Set out below are the defect formation energy, maximum gap near the Fermi level and maximum shift of a host atom of 8 point defects in crystals that contain arsenic. Every value was calculated with VASP 6.6.1, using PBEsol.

```
crystal,crystal structure,defect,defect formation energy (eV),max. gap near the Fermi level (eV),max. shift of a host atom (Å)
RbMg4ScAs4,P2/m,"Sc-on-Mg antisite (7-fold site), cell of 30 atoms",-0.504,0.629,0.17
AlIn4AsP4,R3m,"Li interstitial, cell of 31 atoms",0.027,0.637,0.09
AlAs,Imm2,"Al interstitial, −1.6% biaxial strain in the (110) plane, cell of 33 atoms",3.536,0.717,0.19
AlGaInAs3,Pm,"Al-on-Ga antisite (site 1 of 2), cell of 24 atoms",-0.261,0.523,0.01
GaInAs2,R3m,"As vacancy (next to 1 Ga and 3 In), cell of 27 atoms",1.833,0.420,0.52
Al2GaAs2P,P3m1,"Li interstitial, cell of 25 atoms",0.220,1.110,0.07
Al4GaAs5,I-4,"As vacancy (next to 3 Al and 1 Ga), cell of 29 atoms",3.787,0.725,0.44
MgBe2As2,P-3m1,"Be vacancy, cell of 44 atoms",1.047,0.317,0.12
```

The defect formation energy and the maximum shift of a host atom broadly rise together: where the one is higher, the other is usually larger as well. Compare the Li interstitial in Al2GaAs2P with the Sc-on-Mg antisite in RbMg4ScAs4. With 0.220 eV against −0.504 eV, the Li interstitial in Al2GaAs2P has a higher defect formation energy, yet its maximum shift of a host atom of 0.07 Å is smaller than the 0.17 Å of the Sc-on-Mg antisite in RbMg4ScAs4. The extremes of maximum shift of a host atom are found in the As vacancy in GaInAs2 (0.52 Å) and the Al-on-Ga antisite in AlGaInAs3 (0.01 Å). The defect energies apply to neutral defects, atoms being exchanged with the pure elements.